The table lists the minimum direct gaps of 17 crystals that contain oxygen, calculated with HSEsol in the unnamed plane-wave code. Before these calculations, each structure was relaxed with PBE. The mean atomic mass is not a calculated result but follows from the formula.

\begin{tabular}{lrr}
\hline
crystal & minimum direct gap (eV) & mean atomic mass (u) \\
\hline
TiO2 (Pnma) & 4.70 & 26.6 \\
Zr3TiO8 (C222) & 4.44 & 37.5 \\
NaCdAsO4 (Pnma) & 3.72 & 39.2 \\
SiSn3O8 (Pmmm) & 2.49 & 42.7 \\
BaTiO3 (P4mm) & 3.78 & 46.6 \\
Zr2HfGeO8 (Pmm2) & 2.21 & 46.8 \\
Sr2HfTiO6 (Amm2) & 4.66 & 49.8 \\
BaSc2HfO6 (R32) & 4.19 & 50.2 \\
Y2TaSbO8 (Cm) & 5.16 & 50.7 \\
TaSbO5 (I4mm) & 3.57 & 54.7 \\
Ba2TaAlO6 (P4/mmm) & 2.58 & 57.9 \\
Hf3TiO8 (P4/mmm) & 2.90 & 59.3 \\
Ba2HfTiO6 (Pmm2) & 4.24 & 59.7 \\
ScBiO3 (R3c) & 4.22 & 60.4 \\
ZrHf3O8 (P1) & 5.95 & 62.9 \\
KLaHf2O6 (Imm2) & 5.66 & 63.1 \\
LuTaO4 (P-4m2) & 4.18 & 70.0 \\
\hline
\end{tabular}

ZrHf3O8 has the largest minimum direct gap in the table (5.95 eV), and Zr2HfGeO8 has the smallest (2.21 eV). Across these entries, mean atomic mass and minimum direct gap vary without a clear connection. For BaTiO3 and Zr2HfGeO8, the mean atomic mass is close (46.6 u, 46.8 u), while the minimum direct gap is not (3.78 eV, 2.21 eV).